**Maximum atomic spin moment and degree of spin polarisation near the Fermi level of crystals of two elements**

This table reports the maximum atomic spin moment and degree of spin polarisation near the Fermi level of 11 crystals of two elements, calculated with PBE using CP2K. Before these calculations, the structures had been relaxed with PBEsol. Mean atomic masses were obtained from the formulas and are not outputs of the calculations.

| crystal | structure | max. spin moment of an atom (μB) | mean atomic mass (u) | degree of spin polarisation (%) |
|---|---|---|---|---|
| TiAu | CsCl type | 0.9 | 122.42 | 26.9 |
| MnRh | CsCl type | 3.6 | 78.92 | 81.4 |
| Mn3Fe5 | Im-3m | 2.1 | 55.50 | 47.9 |
| Fe2Si | P6_3/mmc | 2.3 | 46.59 | 41.3 |
| Mn2Sn | P6_3/mmc | 3.4 | 76.20 | 4.9 |
| Ni3Pd | C2/m | 0.7 | 70.62 | 79.1 |
| LuCo2 | cubic Laves | 1.1 | 97.61 | 59.5 |
| Fe3Ni2 | C2/m | 2.5 | 56.98 | 61.9 |
| Ni2Pd | CdI2 type | 0.7 | 74.60 | 76.3 |
| Fe3Ni5 | Pm | 2.8 | 57.62 | 62.4 |
| FeAg3 | Pmm2 | 3.0 | 94.86 | 65.5 |

At the upper end of the range of degree of spin polarisation near the Fermi level lies MnRh with 81.4 %, and at the lower end Mn2Sn with 4.9 %. Comparing the mean atomic mass with the degree of spin polarisation near the Fermi level across the table reveals no systematic trend. A mean degree of spin polarisation near the Fermi level of 69.9 % is found for the 4 entries that contain nickel, while the remaining entries give 46.8 %.